We calculated the minimum direct gaps of 13 crystals that contain calcium with LDA. The runs were done in ABINIT. The table shows the results. Before these calculations, the structures were relaxed with PBE. The mean atomic mass is not a calculated result. It follows from the formula.

```json
[
  {"crystal": "CaZn2N2", "structure": "P-3m1", "minimum direct gap (eV)": 0.6, "mean atomic mass (u)": 39.8},
  {"crystal": "CaTi2SnO6", "structure": "Amm2", "minimum direct gap (eV)": 1.8, "mean atomic mass (u)": 35.1},
  {"crystal": "BaCaTi2O6", "structure": "P4/mmm", "minimum direct gap (eV)": 2.0, "mean atomic mass (u)": 36.9},
  {"crystal": "SrCaTi2O6", "structure": "P4/mmm", "minimum direct gap (eV)": 2.0, "mean atomic mass (u)": 31.9},
  {"crystal": "Sr2CaTi2O7", "structure": "I4mm", "minimum direct gap (eV)": 2.1, "mean atomic mass (u)": 35.3},
  {"crystal": "Ca2ZrTiO6", "structure": "Fm-3m", "minimum direct gap (eV)": 2.4, "mean atomic mass (u)": 31.5},
  {"crystal": "CaZrTiPbO6", "structure": "F-43m", "minimum direct gap (eV)": 2.4, "mean atomic mass (u)": 48.2},
  {"crystal": "CaTi2PbO6", "structure": "Amm2", "minimum direct gap (eV)": 2.5, "mean atomic mass (u)": 43.9},
  {"crystal": "CaZrHfPbO6", "structure": "F-43m", "minimum direct gap (eV)": 3.0, "mean atomic mass (u)": 61.3},
  {"crystal": "Ca2SbPO6", "structure": "Fm-3m", "minimum direct gap (eV)": 3.2, "mean atomic mass (u)": 32.9},
  {"crystal": "Sr2CaHf2O7", "structure": "I4mm", "minimum direct gap (eV)": 3.7, "mean atomic mass (u)": 57.0},
  {"crystal": "BaCaHf2O6", "structure": "P4/mmm", "minimum direct gap (eV)": 3.8, "mean atomic mass (u)": 63.0},
  {"crystal": "Ca3MgF8", "structure": "Cmmm", "minimum direct gap (eV)": 6.2, "mean atomic mass (u)": 24.7}
]
```

The largest value of the minimum direct gap is 6.2 eV, for Ca3MgF8. The smallest is 0.6 eV, for CaZn2N2. No clear tendency connects the minimum direct gap with the mean atomic mass in these crystals.